We ran SOGGA calculations in VASP for 6 crystals of three elements. The table gives the resulting refractive index at 193 nm, refractive index at 589 nm and extinction coefficient at 193 nm for each of them. The crystal structures had been relaxed with r2SCAN before these calculations.

```
crystal,refractive index at 193 nm,refractive index at 589 nm,extinction coefficient at 193 nm
Ni6PtSn (P4/mmm),1.42,2.164,2.0
MnNi6Sn (P4/mmm),1.34,2.715,2.0
FeNi6Sn (P4/mmm),1.33,2.280,2.0
AlAgTe2 (Amm2),1.26,3.397,2.0
CoNi6Sn (P4/mmm),1.28,2.244,2.0
AlAgSe2 (Amm2),1.86,3.054,2.0
```

Of all crystals here, AlAgTe2 comes out with the lowest refractive index at 193 nm, 1.26. At the other end is AlAgSe2, with 1.86. There is no clear connection between the refractive index at 193 nm and the refractive index at 589 nm of these crystals. The refractive index at 193 nm is almost equal for AlAgTe2 (1.26) and CoNi6Sn (1.28). Their refractive index at 589 nm differs clearly, with 3.397 against 2.244.